# Results for manganese vacancies: maximum shift of a host atom and outward shift of the neighbours

Here the calculated maximum shift of a host atom and outward shift of the neighbours are shown for 11 manganese vacancies. The values come from PET-OMat-S calculations carried out in UPET 0.3.1.

| crystal | crystal structure | defect | max. shift of a host atom (Å) | mean outward shift of neighbours (Å) |
|---|---|---|---|---|
| BaMn2As2 | I4/mmm | Mn vacancy, cell of 24 atoms | 0.2 | -0.149 |
| Mn3P2 | C2/m | Mn vacancy (11-fold site), cell of 29 atoms | 0.1 | -0.033 |
| Mn3Ga | I4/mmm | Mn vacancy (site 1 of 2), cell of 31 atoms | 0.1 | -0.026 |
| Mn2RuSi | F-43m | Mn vacancy (next to 4 Mn and 4 Ru), cell of 31 atoms | 0.0 | -0.023 |
| MnNiSb | half-Heusler | Mn vacancy, cell of 23 atoms | 0.1 | 0.056 |
| MnAl2O4 | spinel | Mn vacancy, cell of 27 atoms | 0.1 | 0.059 |
| MnGeO3 | R3c | Mn vacancy, cell of 39 atoms | 0.3 | 0.067 |
| TiMnO3 | R-3 | Mn vacancy, cell of 39 atoms | 0.3 | 0.142 |
| Sr2MnO4 | I4/mmm | Mn vacancy, cell of 27 atoms | 0.3 | 0.142 |
| Ti2MnSnO6 | R3 | Mn vacancy, cell of 39 atoms | 0.4 | 0.191 |
| Rb2MnTe2 | Ibam | Mn vacancy, cell of 29 atoms | 0.5 | 0.273 |

At 0.273 Å, the outward shift of the neighbours of the Mn vacancy in Rb2MnTe2 is the largest in this set, while the Mn vacancy in BaMn2As2 has the smallest outward shift of the neighbours, -0.149 Å. The outward shift of the neighbours mostly follows the maximum shift of a host atom, so that a larger maximum shift of a host atom tends to come with a larger outward shift of the neighbours. The Mn vacancy in Mn2RuSi and the Mn vacancy in BaMn2As2 are one counterexample. The maximum shift of a host atom of the Mn vacancy in BaMn2As2 (0.2 Å) is larger than that of the Mn vacancy in Mn2RuSi (0.0 Å), but the outward shift of the neighbours of the Mn vacancy in BaMn2As2 (-0.149 Å) is smaller than that of the Mn vacancy in Mn2RuSi (-0.023 Å). The 5 crystals that contain oxygen have a mean outward shift of the neighbours of 0.120 Å, against 0.016 Å for the rest.